### Table of formation energy and density of states near the Fermi level, crystals of space group P4/mmm

We calculated formation energy and density of states near the Fermi level for 10 crystals of space group P4/mmm. The runs used PBEsol in VASP. Results are in the table.

| crystal | formation energy (eV/atom) | DOS within 0.2 eV of the Fermi level (states/eV per atom) |
|---|---|---|
| NbCo6Mo | -0.142 | 1.0 |
| CsK3 | 0.007 | 0.9 |
| La2VCoSe6 | -0.984 | 0.8 |
| Ti2TaNbRu4 | -0.495 | 0.7 |
| Mg4PbSb2P2 | -0.190 | 0.6 |
| CaHfAu2Sn4 | -0.389 | 0.5 |
| Ba2VSbO6 | -2.415 | 0.3 |
| LaLuGa2S6 | -0.916 | 0.2 |
| La2CoSiO6 | -2.787 | 0.2 |
| NbPb2BiO6 | -1.526 | 0.2 |

Grouped by whether they contain oxygen: mean density of states near the Fermi level is 0.2 states/eV per atom for the 3 that do and 0.7 states/eV per atom for those that do not. Crystals with a higher density of states near the Fermi level mostly have a higher formation energy as well. An exception: La2VCoSe6 has a higher density of states near the Fermi level than CaHfAu2Sn4 (0.8 states/eV per atom, 0.5 states/eV per atom), but a lower formation energy (-0.984 eV/atom, -0.389 eV/atom).

Whether each of these crystals can actually be made is not shown by these calculations. Some are known only on paper.